Listed here are 11 crystals of space group Fmm2 that contain sulfur together with their lattice parameter c, mean nearest-neighbour distance and lattice parameter b, which were obtained from LDA calculations in SIESTA. No calculation is involved in the mean atomic mass, which follows from the composition given by the formula.

```
crystal,mean atomic mass (u),c (Å),mean nearest-neighbour distance (Å),b (Å)
Li2ZnGeSe2S2,46.7,11.335,2.3205,7.717
TiZnCu2Se2S2,57.8,10.670,2.2863,7.701
ZnCu2GeSe2S2,60.9,10.817,2.2920,7.696
Zn2AlAgSe2S2,61.0,10.893,2.3373,7.940
ZnCu2SnSe2S2,66.7,11.054,2.3236,7.821
ZnAg2GeSe2S2,72.0,11.969,2.3597,7.889
ZnCu2PbSe2S2,77.7,11.078,2.3436,7.911
TiAg4Se2S2,77.9,10.632,2.4013,8.647
ZnAu2GeSe2S2,94.3,11.634,2.3615,8.122
Pb2SeS3,98.3,8.658,2.4669,8.664
Pb2Se3S,113.9,8.919,2.6083,8.895
```

In most cases, a larger lattice parameter b goes together with a larger mean nearest-neighbour distance. An exception is Zn2AlAgSe2S2: its lattice parameter b (7.940 Å) is larger than that of ZnAg2GeSe2S2 (7.889 Å), yet its mean nearest-neighbour distance, 2.3373 Å, is smaller than that of ZnAg2GeSe2S2 (2.3597 Å). The series ZnCu2GeSe2S2 7.696 Å, ZnCu2SnSe2S2 7.821 Å, ZnCu2PbSe2S2 7.911 Å shows a steady rise of the lattice parameter b as one element is exchanged for those below it in its group.